Using MACE-MPA-0 as implemented in MACE 0.3.16, the density, formation energy and volume per atom were calculated for 11 crystals that contain mercury. The results are shown below. Keep in mind that the mean atomic mass needs no calculation of this kind, since the formula alone fixes it.

```
crystal        structure  density (g/cm³)  formation energy (eV/atom)  volume per atom (Å³)  mean atomic mass (u)
Mg3HgO4             Cmmm             6.37                     −2.0825                  11.0                  42.2
Li6HgCl8           Fm-3m             3.02                     −1.6485                  19.3                  35.1
MgHgO2              Pmmn             8.11                     −1.5124                  13.2                  64.2
MgZnHgS3            P3m1             4.55                     −0.7640                  23.5                  64.4
AlCdCuHgSe4          I-4             5.72                     −0.5267                  26.1                  89.9
MgCd3HgTe5          Imm2             5.47                     −0.5099                  36.5                 120.0
CdHgTeSe            P3m1             6.41                     −0.3821                  33.6                 129.9
Zn4Hg4Te3SeS4       P3m1             6.22                     −0.3796                  27.6                 103.4
Zn2CdHg2Te5         Imm2             6.28                     −0.3618                  33.9                 128.2
HgCdTe2               Cm             6.39                     −0.3405                  36.9                 142.1
ZnHg2Te3            Imm2             6.82                     −0.2849                  34.5                 141.6
```

- The largest volume per atom in the table is that of HgCdTe2, at 36.9 Å³. At the other end stands Mg3HgO4, with 11.0 Å³.
- On the whole, a higher mean atomic mass goes with a larger volume per atom in this table.
- Not every pair follows this. Although CdHgTeSe has a higher mean atomic mass than MgCd3HgTe5 (129.9 u against 120.0 u), its volume per atom is smaller (33.6 Å³ against 36.5 Å³).
- The 6 crystals that contain tellurium have a mean volume per atom of 33.8 Å³. The others have a mean of 18.6 Å³.